### Survey of formation energy and maximum atomic spin moment across crystals of space group P-3m1

The table lists 12 crystals of space group P-3m1 with their formation energy and maximum atomic spin moment. All values were calculated with PBE in VASP.

```json
[
  {"crystal": "Mn2FeO3", "formation energy (eV/atom)": -1.163, "max. spin moment of an atom (μB)": 4.3},
  {"crystal": "Mn2NiO3", "formation energy (eV/atom)": -1.121, "max. spin moment of an atom (μB)": 4.3},
  {"crystal": "ScFeAu2O4", "formation energy (eV/atom)": -1.467, "max. spin moment of an atom (μB)": 4.0},
  {"crystal": "Ti5Cr2Pd21", "formation energy (eV/atom)": -0.496, "max. spin moment of an atom (μB)": 3.1},
  {"crystal": "NbMnAs2", "formation energy (eV/atom)": -0.427, "max. spin moment of an atom (μB)": 2.9},
  {"crystal": "Fe3Ni2Ir4Si3", "formation energy (eV/atom)": -0.279, "max. spin moment of an atom (μB)": 2.8},
  {"crystal": "Sr2MnSnO6", "formation energy (eV/atom)": -2.117, "max. spin moment of an atom (μB)": 2.7},
  {"crystal": "La3Mn4Si6", "formation energy (eV/atom)": -0.315, "max. spin moment of an atom (μB)": 2.4},
  {"crystal": "ZrTiFe4", "formation energy (eV/atom)": -0.273, "max. spin moment of an atom (μB)": 1.8},
  {"crystal": "Co3Ni2Cu", "formation energy (eV/atom)": 0.014, "max. spin moment of an atom (μB)": 1.7},
  {"crystal": "NiPd5", "formation energy (eV/atom)": 0.017, "max. spin moment of an atom (μB)": 0.9},
  {"crystal": "Sc2Ti5Ni21", "formation energy (eV/atom)": -0.464, "max. spin moment of an atom (μB)": 0.0}
]
```

Of the crystals listed, 4 contain oxygen. Their mean maximum atomic spin moment is 3.8 μB. The mean for the remainder is 1.9 μB. The maximum atomic spin moment and the formation energy tend to move in opposite directions. Where the maximum atomic spin moment is larger, the formation energy is mostly lower. Compare Mn2NiO3 and Sr2MnSnO6. The maximum atomic spin moment of Mn2NiO3 is larger, at 4.3 μB against 2.7 μB. Yet its formation energy is higher: -1.121 eV/atom against -2.117 eV/atom.